# Change in volume per atom, substitution energy and distance to the site's neighbours of point defects in crystals that contain indium

For 18 point defects in crystals that contain indium, the change in volume per atom, substitution energy and distance to the site's neighbours given here were computed at the PET-OMAD-S level using UPET.

| crystal | crystal structure | defect | change in volume (%) | substitution energy (eV) | mean distance to neighbours (Å) |
|---|---|---|---|---|---|
| InCuSe2 | I-42d | Y-doped, cell of 32 atoms | 0.9 | -2.312 | 2.71 |
| GaInCu2Se4 | I-4 | Mg-doped, cell of 32 atoms | 2.1 | -1.326 | 2.57 |
| In3Ni5AgAu7 | Amm2 | Al-doped, cell of 32 atoms | -1.2 | -0.698 | 2.79 |
| In2SbAs | P-4m2 | Mg-doped, cell of 32 atoms | -0.4 | -0.137 | 2.69 |
| In | fcc | Cd-doped, cell of 27 atoms | -0.6 | 0.058 | 3.28 |
| GaInAu | half-Heusler | Zn-doped, cell of 24 atoms | -1.9 | 0.058 | 2.62 |
| AlGaIn2Sb4 | P-4m2 | Mg-doped, cell of 32 atoms | 0.9 | 0.102 | 2.76 |
| Sc2Al2InN5 | R3m | Zn-doped, cell of 40 atoms | -1.1 | 0.114 | 2.26 |
| Al2GaIn2Sb5 | Imm2 | Sn-doped, cell of 30 atoms | 0.2 | 0.268 | 2.82 |
| Ti2InN | P6_3/mmc | Cd-doped, cell of 32 atoms | -0.2 | 0.316 | 3.00 |
| InAs | zinc blende | Sn-doped, cell of 32 atoms | 0.3 | 0.357 | 2.64 |
| In2AsP | P-4m2 | Sb-doped, cell of 32 atoms | 1.3 | 0.447 | 2.76 |
| GaInAsP | R3m | Cd-doped, cell of 28 atoms | 1.0 | 0.545 | 2.59 |
| GaIn2Sb3 | Pm | Ge-doped, cell of 24 atoms | -1.7 | 0.622 | 2.57 |
| GaIn4As5 | R3m | Cd-doped, cell of 30 atoms | -0.2 | 0.673 | 2.61 |
| Al3Ga2InP6 | Pm | Zn-doped, cell of 24 atoms | -0.1 | 0.846 | 2.36 |
| AlInAs2 | R3m | Pb-doped, −1.2% biaxial strain in the (0001) plane, cell of 28 atoms | 0.6 | 1.099 | 2.71 |
| InNi | P6/mmm | Ag-doped, cell of 36 atoms | -0.3 | 1.485 | 2.61 |

Comparing the change in volume per atom with the distance to the site's neighbours across the table reveals no consistent pattern. Among the crystals listed, Mg-doped GaInCu2Se4 has the largest change in volume per atom, at 2.1 %, while Zn-doped GaInAu has the smallest, at -1.9 %.